### Crystals of four elements, density and volume per atom from calculation

For 12 crystals of four elements, the density and volume per atom given below were calculated with PBEsol using GPAW 26.7.0.

```json
[
  {"crystal": "RbNaCuBr4", "structure": "I-4m2", "density (g/cm³)": 3.289, "volume per atom (Å³)": 35.453},
  {"crystal": "KNa3Te2O6", "structure": "P-3", "density (g/cm³)": 3.958, "volume per atom (Å³)": 16.055},
  {"crystal": "BaSn2AsP", "structure": "P4mm", "density (g/cm³)": 4.779, "volume per atom (Å³)": 33.404},
  {"crystal": "NaNiAgF4", "structure": "I4mm", "density (g/cm³)": 4.835, "volume per atom (Å³)": 13.028},
  {"crystal": "Cs2AgBiBr6", "structure": "I4/mmm", "density (g/cm³)": 5.028, "volume per atom (Å³)": 35.079},
  {"crystal": "In2Cd3SnO8", "structure": "Cm", "density (g/cm³)": 6.835, "volume per atom (Å³)": 14.119},
  {"crystal": "GaBiTe2H2", "structure": "Pmm2", "density (g/cm³)": 7.092, "volume per atom (Å³)": 20.913},
  {"crystal": "Lu2GaInO6", "structure": "P-6m2", "density (g/cm³)": 8.113, "volume per atom (Å³)": 12.904},
  {"crystal": "Ti2TaNbC4", "structure": "R3m", "density (g/cm³)": 8.271, "volume per atom (Å³)": 10.481},
  {"crystal": "TiCr2WC2", "structure": "P4mm", "density (g/cm³)": 9.331, "volume per atom (Å³)": 10.670},
  {"crystal": "Hf2TiCrN4", "structure": "Pmm2", "density (g/cm³)": 10.334, "volume per atom (Å³)": 10.301},
  {"crystal": "PtRuSiGe", "structure": "Pmn2_1", "density (g/cm³)": 11.248, "volume per atom (Å³)": 14.648}
]
```

Density and volume per atom tend to move in opposite directions, a higher density mostly going with a smaller volume per atom. Although the density of Cs2AgBiBr6 is higher than that of KNa3Te2O6 (5.028 g/cm³ against 3.958 g/cm³), its volume per atom is larger (35.079 Å³ against 16.055 Å³). In Cs2AgBiBr6 the mean atomic mass is 106.21 u, against 38.27 u in KNa3Te2O6. This difference makes Cs2AgBiBr6 denser than KNa3Te2O6, even though its volume per atom is larger. The tendency likewise fails for GaBiTe2H2 and NaNiAgF4, since GaBiTe2H2 combines the higher density, 7.092 g/cm³ against 4.835 g/cm³, with a larger volume per atom, 20.913 Å³ against 13.028 Å³. That GaBiTe2H2 is denser than NaNiAgF4 while having the larger volume per atom follows from its mean atomic mass, 89.32 u against 37.94 u. The density of BaSn2AsP (4.779 g/cm³) is close to that of NaNiAgF4 (4.835 g/cm³), while the volume per atom is 33.404 Å³ and 13.028 Å³ respectively. The mean density is 4.027 g/cm³ for the 3 crystals that contain sodium and 7.892 g/cm³ for the remainder. PtRuSiGe has the highest density in the table, at 11.248 g/cm³, and RbNaCuBr4 the lowest, at 3.289 g/cm³.